### Computed density of states near the Fermi level and mean nearest-neighbour distance for sheets that contain bromine

Below are 7 sheets that contain bromine with their density of states near the Fermi level and mean nearest-neighbour distance, each calculated with rVV10 using the unnamed code.

| crystal | form | DOS within 0.2 eV of the Fermi level (states/eV per atom) | mean nearest-neighbour distance (Å) |
|---|---|---|---|
| CoSBr | single layer | 0.312 | 2.3179 |
| GaNiS2Br2 | 2 layers | 0.438 | 2.4022 |
| CrCuBr4 | 2 layers | 0.507 | 2.5642 |
| CdFeBr4 | 2 layers | 0.575 | 2.6915 |
| MnFePBr | 3 layers | 0.676 | 2.3432 |
| FeBr2 | single layer | 0.986 | 2.6397 |
| YBr | single layer | 1.365 | 2.9393 |

The density of states near the Fermi level spans from 0.312 states/eV per atom for CoSBr to 1.365 states/eV per atom for YBr. If you sort the crystals by mean nearest-neighbour distance, the density of states near the Fermi level mostly increases along with it, though a few crystals break the pattern. Compare CrCuBr4 and MnFePBr. The mean nearest-neighbour distance is larger for CrCuBr4 (2.5642 Å against 2.3432 Å), but the density of states near the Fermi level of CrCuBr4 is lower (0.507 states/eV per atom against 0.676 states/eV per atom), contrary to the trend.